# Longitudinal speed of sound and elastic constant C12 of crystals that contain aluminium

Calculations with SevenNet-0 in SevenNet provide the longitudinal speed of sound and elastic constant C12 of 11 crystals that contain aluminium, which are given in the table below. The mean atomic mass follows from the formula and is therefore not a calculated result.

| crystal | structure | longitudinal speed of sound (km/s) | C12 (GPa) | mean atomic mass (u) |
|---|---|---|---|---|
| AlInPd | half-Heusler | 3.966 | 82.0 | 82.74 |
| Al2Ni | antifluorite | 6.617 | 95.4 | 37.55 |
| LuAl2BiO6 | P4/mmm | 6.457 | 155.3 | 53.39 |
| Al3CoNiRh | P3m1 | 5.766 | 138.1 | 50.25 |
| Al2Co | CdI2 type | 6.819 | 151.9 | 37.63 |
| YAl2InN4 | P-42m | 6.855 | 121.1 | 39.21 |
| TaAlCo2 | P4/mmm | 4.761 | 157.2 | 81.45 |
| ZrAlC2 | R-3m | 8.036 | 159.7 | 35.56 |
| Al2NiCu | P3m1 | 5.909 | 121.0 | 44.05 |
| AlGa4SbAs4 | R3m | 4.137 | 38.0 | 72.73 |
| TiAl2Ag | P4/mmm | 4.813 | 63.6 | 52.43 |

The longitudinal speed of sound ranges from 3.966 km/s for AlInPd to 8.036 km/s for ZrAlC2. In general, a higher mean atomic mass goes together with a lower longitudinal speed of sound. Not every pair follows this pattern. For LuAl2BiO6 the mean atomic mass is 53.39 u and for Al3CoNiRh it is 50.25 u, so LuAl2BiO6 has the higher mean atomic mass, yet the longitudinal speed of sound of LuAl2BiO6, 6.457 km/s, is higher than the 5.766 km/s of Al3CoNiRh. Likewise, YAl2InN4 has a higher mean atomic mass than Al2Ni, 39.21 u as opposed to 37.55 u, but its longitudinal speed of sound of 6.855 km/s is higher than that of Al2Ni, which is 6.617 km/s.